Each of the 8 films with (11-20) faces that contain arsenic below is given with its surface energy and mean nearest-neighbour distance. These were calculated with PET-OMAD-S in UPET.

```
crystal           crystal structure    film  surface energy (J/m²)  mean nearest-neighbour distance (Å)
Al2SbAs(11-20)                  R3m   8.5 Å                  0.615                                 2.50
MgSnAs2(11-20)                  R3m   8.7 Å                  0.507                                 2.56
GaAs(11-20)                wurtzite  10.1 Å                  0.588                                 2.43
Al3GaAs3P(11-20)                R3m   4.0 Å                  0.677                                 2.37
AlGaInAs3(11-20)               P3m1   6.2 Å                  0.641                                 2.48
AlInAs2(11-20)                  R3m   6.2 Å                  0.635                                 2.51
Ga2SbAs(11-20)                  R3m   8.5 Å                  0.519                                 2.49
MgBe2As2(11-20)               P-3m1  11.3 Å                  0.825                                 2.34
```

The mean nearest-neighbour distance is largest for MgSnAs2(11-20) (2.56 Å) and smallest for MgBe2As2(11-20) (2.34 Å). Crystals with a higher surface energy mostly have a smaller mean nearest-neighbour distance. An exception is AlInAs2(11-20). It has a higher surface energy than GaAs(11-20) (0.635 J/m² and 0.588 J/m²), yet a larger mean nearest-neighbour distance (2.51 Å and 2.43 Å).